### Magnesium-doped crystals and their calculated substitution energy and change in volume per atom

Table 1 gives calculated values of substitution energy and change in volume per atom for 12 magnesium-doped crystals. The calculations used SevenNet-l3i5 and were run in SevenNet.

\begin{tabular}{lrrrr}
\hline
crystal & crystal structure & defect & substitution energy (eV) & change in volume (\%) \\
\hline
InN & wurtzite & Mg-doped, cell of 36 atoms & -0.83 & -1.030 \\
Hf2Mn & Fd-3m & Mg-doped, cell of 24 atoms & 1.26 & 2.905 \\
In & I-43m & Mg-doped, cell of 29 atoms & 0.11 & -0.196 \\
LiZnN & half-Heusler & Mg-doped, cell of 48 atoms & 0.06 & 1.413 \\
CaNiH3 & cubic perovskite & Mg-doped, cell of 35 atoms & 1.41 & -1.998 \\
Ta2AgSb3 & P-4m2 & Mg-doped, cell of 24 atoms & -0.50 & -0.082 \\
Zn2GaCuSe4 & I-42m & Mg-doped, cell of 32 atoms & -1.57 & 1.926 \\
InAgSe2 & I-42d & Mg-doped, cell of 32 atoms & -1.81 & 0.578 \\
Al4Ga2Sb5As & P3m1 & Mg-doped, cell of 48 atoms & -0.13 & 0.715 \\
TiAl & C2/m & Mg-doped, cell of 36 atoms & 0.73 & 0.570 \\
LiPd7 & Fm-3m & Mg-doped, cell of 32 atoms & -0.89 & 0.610 \\
AuSn & NiAs type & Mg-doped, cell of 32 atoms & -0.72 & -0.782 \\
\hline
\end{tabular}

Of the crystals listed, Mg-doped Hf2Mn has the largest change in volume per atom, at 2.905 %. The smallest change in volume per atom belongs to Mg-doped CaNiH3, at -1.998 %. Knowing the substitution energy of a crystal in this table says little about its change in volume per atom.